# Crystals that contain tungsten: calculated Poisson's ratio, maximum zone-centre phonon frequency without LO shift and elastic constant C11

The table lists the Poisson's ratio, maximum zone-centre phonon frequency without LO shift and elastic constant C11 of 7 crystals that contain tungsten, calculated with PBEsol in SIESTA 5.4.2.

```
crystal         structure  Poisson's ratio  max. phonon at Γ, no LO shift (cm⁻¹)  C11 (GPa)
Zn4WO7              F-43m            0.394                                801.35     188.95
CaWO3    cubic perovskite            0.380                                717.15     436.66
SrWO3    cubic perovskite            0.325                                686.63     420.54
CdWN2            P6_3/mmc            0.324                                662.62     474.49
WN                WC type            0.303                                486.32     697.77
BaWO3    cubic perovskite            0.286                                592.56     398.10
WO3                P4/nmm            0.272                               1044.38     352.39
```

The elastic constant C11 generally runs against the maximum zone-centre phonon frequency without LO shift: a higher maximum zone-centre phonon frequency without LO shift mostly comes with a lower elastic constant C11. The tendency does not hold for CaWO3 and BaWO3. With 717.15 cm⁻¹ against 592.56 cm⁻¹, CaWO3 leads in maximum zone-centre phonon frequency without LO shift, while its elastic constant C11 of 436.66 GPa is higher than the 398.10 GPa of BaWO3. The maximum zone-centre phonon frequency without LO shift ranges from 486.32 cm⁻¹ for WN to 1044.38 cm⁻¹ for WO3.